**Table of minimum optical phonon frequency, Poisson's ratio and Debye temperature: crystals of three elements**

Each row gives the calculated minimum optical phonon frequency, Poisson's ratio and Debye temperature of one of 13 crystals of three elements (PET-OMat-S, UPET).

\begin{tabular}{lrrr}
\hline
crystal & min. optical phonon at Γ (cm⁻¹) & Poisson's ratio & elastic Debye temperature (K) \\
\hline
DyZrHf2 (Pmm2) & 75.07 & 0.23 & 255.9 \\
NbV2C (Cmcm) & 164.23 & 0.27 & 633.8 \\
Hf2Ti5N7 (C2/m) & 117.94 & 0.27 & 640.2 \\
Co6NiPd (Pm) & 80.11 & 0.27 & 457.5 \\
GeSn4Te5 (R-3m) & -52.92 & 0.27 & 195.5 \\
TaCo4Mo (F-43m) & -32.11 & 0.27 & 456.9 \\
Hf4CN (Cmmm) & 39.55 & 0.27 & 360.4 \\
HfWO4 (P4/mmm) & 123.44 & 0.27 & 524.3 \\
ScFeRh (Imma) & 107.62 & 0.28 & 368.2 \\
Fe2CoPt (P2/m) & 77.74 & 0.31 & 345.4 \\
HfNbO4 (P2\_1) & 123.16 & 0.31 & 484.7 \\
Sr3Mn2O8 (R-3m) & -69.74 & 0.32 & 368.3 \\
ZnPbS2 (R-3m) & -69.49 & 0.42 & 151.0 \\
\hline
\end{tabular}

- Crystals with a higher minimum optical phonon frequency mostly have a higher Debye temperature as well.
- Compare DyZrHf2 and Sr3Mn2O8: the minimum optical phonon frequency is 75.07 cm⁻¹ against -69.74 cm⁻¹, so higher for DyZrHf2, but the Debye temperature of DyZrHf2, 255.9 K, is lower than the 368.3 K of Sr3Mn2O8.
- At the extremes of minimum optical phonon frequency stand NbV2C with 164.23 cm⁻¹ and Sr3Mn2O8 with -69.74 cm⁻¹.
- Sr3Mn2O8 and ZnPbS2 have nearly the same minimum optical phonon frequency (-69.74 cm⁻¹, -69.49 cm⁻¹) but clearly different Debye temperatures (368.3 K, 151.0 K).

Any negative phonon frequency in the table is an imaginary one, and its presence means that this form of the structure is not stable.